The table below lists the density and volume per atom of 10 crystals of three elements, calculated with PET-MAD-S 1.6 in UPET.

| crystal | density (g/cm³) | volume per atom (Å³) |
|---|---|---|
| Hg2AsBr (R3m) | 7.24 | 31.89 |
| In4As3P (I-42m) | 5.35 | 27.72 |
| Ga5InAs6 (P3m1) | 5.32 | 23.75 |
| ThSc3As4 (Pm-3m) | 6.02 | 22.98 |
| Ga3As2N (Cmc2_1) | 5.69 | 18.15 |
| Ge3SnF8 (C2) | 4.05 | 16.69 |
| TaBiO4 (Cmcm) | 8.96 | 14.02 |
| Mg2Zn3O5 (R3m) | 4.56 | 11.82 |
| Ta3WO8 (Pmmm) | 10.26 | 11.53 |
| Ca2OsH6 (Fm-3m) | 4.92 | 10.36 |

The density was highest for Ta3WO8 (10.26 g/cm³) and lowest for Ge3SnF8 (4.05 g/cm³). Across the table, the volume per atom gave no clear indication of the density. We obtained density as mean atomic mass over volume per atom, taking u and Å³ and multiplying by 1.6605 to get g/cm³. Taking only the 3 crystals that contain oxygen gave a mean density of 7.93 g/cm³. The other crystals averaged 5.51 g/cm³.